**Gap between filled and empty levels and maximum atomic spin moment for a set of point defects in crystals that contain arsenic**

For 7 point defects in crystals that contain arsenic, the gap between filled and empty levels and maximum atomic spin moment were calculated with HSE06 using VASP. The values are given below. Prior to these calculations, the geometries were relaxed using another method, PBE.

| crystal | crystal structure | defect | gap between filled and empty levels (eV) | max. spin moment of an atom (μB) |
|---|---|---|---|---|
| GaInAs2 | P3m1 | As-on-Ga antisite, cell of 36 atoms | 0.58 | 0.00 |
| Cs6InAs3 | P2_1/m | Hg-doped, cell of 40 atoms | 0.59 | 0.16 |
| AlAs | wurtzite | 4.17% Si | 0.06 | 0.10 |
| Al2AsP | P-4m2 | Al-on-As antisite, cell of 32 atoms | 0.63 | 0.17 |
| GaInAsP | P3m1 | As-on-In antisite, cell of 36 atoms | 0.66 | 0.00 |
| As4P3Br3 | – | P vacancy (site 2 of 3), sheet, cell of 29 atoms | 0.78 | 0.19 |
| CaMgAsBr | Pmm2 | Mg vacancy, cell of 31 atoms | 1.21 | 0.36 |

Where a crystal has a larger gap between filled and empty levels than another, its maximum atomic spin moment is in most cases larger as well. A counterexample is given by the As-on-In antisite in GaInAsP and Hg-doped Cs6InAs3. Although the As-on-In antisite in GaInAsP has the larger gap between filled and empty levels (0.66 eV against 0.59 eV), a smaller maximum atomic spin moment is obtained for it (0.00 μB against 0.16 μB). A mean maximum atomic spin moment of 0.05 μB is obtained for the 3 crystals that contain indium, compared with 0.21 μB for the others.